Calculated Drude plasma energy, lattice parameter b, density and mean nearest-neighbour distance for crystals of space group Fmm2

For this report, 11 crystals of space group Fmm2 were studied. Their Drude plasma energy, lattice parameter b, density and mean nearest-neighbour distance, as calculated with r2SCAN in the unnamed code, are shown in the table.

| crystal | Drude plasma energy (eV) | b (Å) | density (g/cm³) | mean nearest-neighbour distance (Å) |
|---|---|---|---|---|
| Ru | 7.841 | 13.00 | 12.30 | 2.5851 |
| ZrHfTa2Si2 | 4.048 | 9.12 | 11.05 | 2.6642 |
| HfTa3Si2 | 3.878 | 8.89 | 13.02 | 2.6224 |
| Zr3MoSi2 | 3.516 | 8.87 | 6.61 | 2.6915 |
| Zr3WSi2 | 3.703 | 8.86 | 8.01 | 2.6850 |
| ZrTa2MoSi2 | 2.978 | 8.81 | 10.24 | 2.6113 |
| Ta3MoSi2 | 3.806 | 8.60 | 12.30 | 2.5787 |
| Ta3WSi2 | 3.981 | 8.60 | 13.89 | 2.5762 |
| Ti3MoSi2 | 3.442 | 8.43 | 5.44 | 2.5524 |
| V3WSi2 | 3.524 | 8.18 | 8.08 | 2.4632 |
| V3MoSi2 | 3.641 | 8.17 | 6.27 | 2.4675 |

The highest Drude plasma energy is found for Ru and the lowest for ZrTa2MoSi2, with values of 7.841 eV and 2.978 eV. There is a general tendency for the Drude plasma energy and the density to rise together, so a higher Drude plasma energy usually comes with a higher density. An exception is V3MoSi2: its Drude plasma energy is higher than that of ZrTa2MoSi2 (3.641 eV against 2.978 eV), yet its density is lower (6.27 g/cm³ against 10.24 g/cm³). The same kind of deviation appears for Ru and Ta3WSi2. The Drude plasma energy of Ru is higher (7.841 eV against 3.981 eV), while its density, 12.30 g/cm³, is lower than the value of 13.89 g/cm³ for Ta3WSi2.